Yttrium vacancies, outward shift of the neighbours, defect formation energy and maximum shift of a host atom

This table lists the outward shift of the neighbours, defect formation energy and maximum shift of a host atom of 13 yttrium vacancies, which I calculated with r2SCAN in the unnamed code.

<table>
<tr><th>crystal</th><th>crystal structure</th><th>defect</th><th>mean outward shift of neighbours (Å)</th><th>defect formation energy (eV)</th><th>max. shift of a host atom (Å)</th></tr>
<tr><td>Y8SbAs3Te4</td><td>R-3m</td><td>Y vacancy (next to 3 As and 3 Te), cell of 31 atoms</td><td>0.0</td><td>2.4</td><td>0.09</td></tr>
<tr><td>Y2CS</td><td>R-3m</td><td>Y vacancy, cell of 27 atoms</td><td>0.1</td><td>7.5</td><td>0.23</td></tr>
<tr><td>Y3Sc2InP6</td><td>P3m1</td><td>Y vacancy (site 3 of 3), cell of 47 atoms</td><td>0.1</td><td>6.6</td><td>0.08</td></tr>
<tr><td>Y3Au4</td><td>R-3</td><td>Y vacancy, cell of 27 atoms</td><td>-0.1</td><td>0.6</td><td>1.37</td></tr>
<tr><td>Y2TaNbO8</td><td>C2</td><td>Y vacancy (site 2 of 2), cell of 23 atoms</td><td>0.2</td><td>15.9</td><td>0.31</td></tr>
<tr><td>YAl2</td><td>cubic Laves</td><td>Y vacancy, cell of 47 atoms</td><td>0.0</td><td>2.6</td><td>0.22</td></tr>
<tr><td>LaYAl2O6</td><td>R32</td><td>Y vacancy, cell of 39 atoms</td><td>0.2</td><td>13.1</td><td>0.21</td></tr>
<tr><td>YRh3C</td><td>Pm-3m</td><td>Y vacancy, cell of 39 atoms</td><td>0.0</td><td>4.8</td><td>0.04</td></tr>
<tr><td>YN</td><td>P6_3/mmc</td><td>Y vacancy, cell of 47 atoms</td><td>0.3</td><td>5.9</td><td>0.31</td></tr>
<tr><td>Y3Sc4N7</td><td>C2/m</td><td>Y vacancy (site 2 of 2), cell of 41 atoms</td><td>0.2</td><td>9.0</td><td>0.18</td></tr>
<tr><td>Y2Zr2O7</td><td>Fd-3m</td><td>Y vacancy, cell of 43 atoms</td><td>0.2</td><td>15.2</td><td>0.34</td></tr>
<tr><td>LaY3O6</td><td>P3m1</td><td>Y vacancy (site 2 of 3), cell of 29 atoms</td><td>0.2</td><td>14.1</td><td>0.62</td></tr>
<tr><td>LaYNi2C4</td><td>Pmm2</td><td>Y vacancy, cell of 31 atoms</td><td>0.1</td><td>3.3</td><td>0.26</td></tr>
</table>

Most crystals with a higher defect formation energy also come out with a larger outward shift of the neighbours. The Y vacancy in Y2TaNbO8 has a higher defect formation energy than the Y vacancy in YN (15.9 eV against 5.9 eV), yet its outward shift of the neighbours is smaller (0.2 Å against 0.3 Å). Of all the crystals here, the Y vacancy in Y2TaNbO8 has the highest defect formation energy (15.9 eV) and the Y vacancy in Y3Au4 the lowest defect formation energy (0.6 eV). Of the crystals in the table, 4 contain oxygen. Their mean defect formation energy is 14.6 eV, while the others average 4.7 eV.